# Values of formation energy and lattice parameter b in a set of crystals of space group Pm that contain silicon

We calculated the formation energy and lattice parameter b of 11 crystals of space group Pm that contain silicon with PBE, using CP2K, and list them in the following table. Mean atomic masses follow directly from the formulas and are not calculation results.

| crystal | formation energy (eV/atom) | b (Å) | mean atomic mass (u) |
|---|---|---|---|
| Zr3TiSi4 | -0.8832 | 3.759 | 54.2 |
| Zr2TiWSi4 | -0.6343 | 3.772 | 65.8 |
| Pd2PtIrSi4 | -0.6022 | 3.551 | 89.1 |
| ZrV3Si4 | -0.4802 | 3.686 | 44.5 |
| Ni4SiGe3 | -0.3072 | 3.463 | 60.1 |
| Si3P2N2 | -0.2709 | 3.118 | 24.9 |
| SiGe | 0.0230 | 3.969 | 50.4 |
| ZrSi2Ge4Pb | 0.0817 | 3.968 | 80.6 |
| HfSiGe3SnAs8 | 0.0898 | 3.842 | 81.6 |
| Si5Ge5Sn2 | 0.1077 | 4.110 | 61.7 |
| Si2Ge4SnPb | 0.1379 | 4.195 | 84.1 |

Crystals with a larger lattice parameter b tend to have a higher formation energy as well. Compared with Si3P2N2, Zr3TiSi4 has a larger lattice parameter b (3.759 Å versus 3.118 Å) and yet a lower formation energy (-0.8832 eV/atom versus -0.2709 eV/atom).

The same kind of exception is seen for Zr2TiWSi4 relative to Ni4SiGe3. The lattice parameter b of Zr2TiWSi4 is larger at 3.772 Å versus 3.463 Å, yet its formation energy of -0.6343 eV/atom is lower than the -0.3072 eV/atom found for Ni4SiGe3. Si3P2N2 sits at the bottom of the lattice parameter b range with 3.118 Å, and Si2Ge4SnPb at the top with 4.195 Å.